Here we consider 6 crystals with the antifluorite structure and report their band gaps, which were calculated at the PBE0@PBE level with GPAW. All calculations start from crystal structures that were first relaxed with PBE. Unlike the other columns, the mean atomic mass is fixed by the formula and needs no calculation.

```
crystal	band gap (eV)	mean atomic mass (u)
Li2O	7.302	9.96
Li2S	5.016	15.31
Na2S	4.085	26.01
Li2Te	3.826	47.16
K2Te	3.539	68.60
Rb2Se	3.325	83.30
```

The ranking by mean atomic mass is the ranking by band gap turned around, for every crystal listed. The band gap ranges from 3.325 eV for Rb2Se to 7.302 eV for Li2O. The 3 crystals that contain lithium have a mean band gap of 5.381 eV, compared with 3.650 eV for the rest.